## Change in volume per atom and gap between filled and empty levels of point defects in crystals that contain sulfur

The table below lists change in volume per atom and gap between filled and empty levels for 12 point defects in crystals that contain sulfur. All values are calculated, using HISS in the unnamed code.

```
crystal,crystal structure,defect,change in volume (%),gap between filled and empty levels (eV)
CdAg2SnSe2S2,Fmm2,"O-doped, cell of 32 atoms",-2.46,1.268
CdHg2Se2S,Cmc2_1,"Te-doped, cell of 36 atoms",1.81,0.895
CuInS2,I-42d,25% Ga,-3.09,2.134
MgHgS2,Cm,"Cd-doped, cell of 32 atoms",0.71,2.416
In2S3,R-3c,"Fe-doped, cell of 40 atoms",-1.08,2.321
NbTl3S4,I-43m,8.33% Hg,-1.36,0.980
ZnGa2S4,P-42m,"Cd-doped, cell of 28 atoms",2.19,3.694
Ag2HgGeTe3S,Cm,"Se-doped, cell of 32 atoms",0.81,0.818
ZnS,P6_3mc,6.25% Sn,3.34,2.001
CdS,rock salt,"Ca-doped, cell of 32 atoms",0.90,1.655
In4CdP4S,R3m,"Ge-doped, cell of 40 atoms",-0.52,0.000
BaLaAlS4,P2_1/m,"Sc-doped, cell of 28 atoms",-1.59,3.103
```

I see no clear link between change in volume per atom and gap between filled and empty levels in this table. I split the table. The 4 crystals that contain cadmium average 0.955 eV in gap between filled and empty levels. The remaining ones average 2.183 eV.